### Table of maximum gap near the Fermi level, distance to the site's neighbours and change in volume per atom for point defects in crystals that contain zinc

For 10 point defects in crystals that contain zinc I give here the maximum gap near the Fermi level, distance to the site's neighbours and change in volume per atom. The values come from my own calculations with r2SCAN, run in the unnamed plane-wave code.

```
crystal      crystal structure                      defect  max. gap near the Fermi level (eV)  mean distance to neighbours (Å)  change in volume (%)
ZnSiP2                   I-42d   B-doped, cell of 32 atoms                                1.53                           2.0309                -2.655
ZnGeO3                    Pnma  Cd-doped, cell of 40 atoms                                2.59                           2.2027                 1.538
ZnO                zinc blende   P-doped, cell of 32 atoms                                0.61                           2.2498                 3.520
Mg3ZnO4                  Pm-3m                    8.33% Bi                                2.64                           2.3214                 7.921
Zn3P2                 P4_2/nmc  As-doped, cell of 40 atoms                                0.62                           2.4095                 0.624
ZnAl2Se4                   I-4                      25% Ge                                1.11                           2.5395                 2.410
ZnCd5Hg2Se8                 Cm   S-doped, cell of 32 atoms                                0.65                           2.5611                -0.801
ZnGeAs2                  I-42d  In-doped, cell of 40 atoms                                0.57                           2.5953                 1.021
ZnTe               zinc blende                     3.7% Cl                                1.47                           2.6563                 0.076
ZnCd4Te4Se               I-4m2  Ga-doped, cell of 50 atoms                                0.95                           2.7400                 0.008
```

The change in volume per atom does not follow the distance to the site's neighbours in any clear way here.